## Volume per atom and density of crystals that contain gallium

The table below lists the volume per atom and density of 11 crystals that contain gallium. All values were calculated with PBE0 using VASP.

| crystal | structure | volume per atom (Å³) | density (g/cm³) |
|---|---|---|---|
| GaF | CsCl type | 15.79 | 4.7 |
| GaSb | I-4m2 | 23.16 | 6.9 |
| GaAs | zinc blende | 22.88 | 5.2 |
| GaS | P6_3/mmc | 21.50 | 3.9 |
| GaF | zinc blende | 22.73 | 3.2 |
| GaP | zinc blende | 20.38 | 4.1 |
| GaAl3As4 | Amm2 | 22.86 | 4.1 |
| Ga3BAs4 | Pmm2 | 20.24 | 5.3 |
| GaGe | zinc blende | 23.44 | 5.0 |
| GaN | wurtzite | 11.35 | 6.1 |
| GaAs | rock salt | 18.80 | 6.4 |

Of all the crystals listed, GaGe has the largest volume per atom, at 23.44 Å³. The smallest volume per atom belongs to GaN, at 11.35 Å³. Knowing the volume per atom of a crystal here tells us little about its density. Density is the mean atomic mass divided by the volume per atom. With the mass in u and the volume in Å³, multiplying this ratio by 1.6605 gives the density in g/cm³.